Mean nearest-neighbour distance and formation energy of crystals of space group F-43m

Using MACE with MACE-MPA-0, I obtained mean nearest-neighbour distance and formation energy for 17 crystals of space group F-43m. These are listed in the table. I derived the mean atomic mass from each formula. It is not a calculated result. I note that calculations like these cannot tell which of the crystals can be made. Some of them exist only on paper.

```
crystal     mean nearest-neighbour distance (Å)  formation energy (eV/atom)  mean atomic mass (u)
ZnSO4                                    1.5532                     -1.5405                 26.91
K2MgGeO4                                 2.2128                     -2.0274                 29.89
Li2CuGe                                  2.5912                     -0.3243                 37.51
BaCaYPO6                                 2.0137                     -2.8568                 39.33
SrCaZrSnO6                               2.2268                     -2.8120                 43.36
Cr4CdFeS8                                2.3791                     -0.6083                 45.19
SrCaScIrO6                               2.1460                     -2.4890                 46.09
BaNaCeAsO6                               2.1241                     -2.4578                 47.14
AlCoNiCu                                 2.4712                     -0.1847                 52.04
Be4TeSe7                                 2.2691                     -0.3533                 59.70
MnCoNiGe                                 2.5023                     -0.2253                 61.30
Ni2PdSn                                  2.6491                     -0.1918                 85.63
Ag8S                                     2.6616                      0.2374                 99.45
Fe2PtSn                                  2.7014                     -0.0584                106.37
NbNiWMo                                  2.7024                      0.0884                107.85
Ta4GaSe8                                 2.5233                     -0.7811                109.64
LuAlNiRe                                 2.7295                     -0.1037                111.71
```

I find the largest mean nearest-neighbour distance for LuAlNiRe (2.7295 Å) and the smallest for ZnSO4 (1.5532 Å). As a rule, the formation energy is higher where the mean nearest-neighbour distance is larger, though not in every case. This does not hold for SrCaZrSnO6 and ZnSO4. Although SrCaZrSnO6 has the larger mean nearest-neighbour distance (2.2268 Å against 1.5532 Å), its formation energy of -2.8120 eV/atom is lower than that of ZnSO4, -1.5405 eV/atom. With mean nearest-neighbour distances of 2.2268 Å and 2.2691 Å, SrCaZrSnO6 and Be4TeSe7 are nearly alike in this respect, but not in formation energy, which is -2.8120 eV/atom and -0.3533 eV/atom.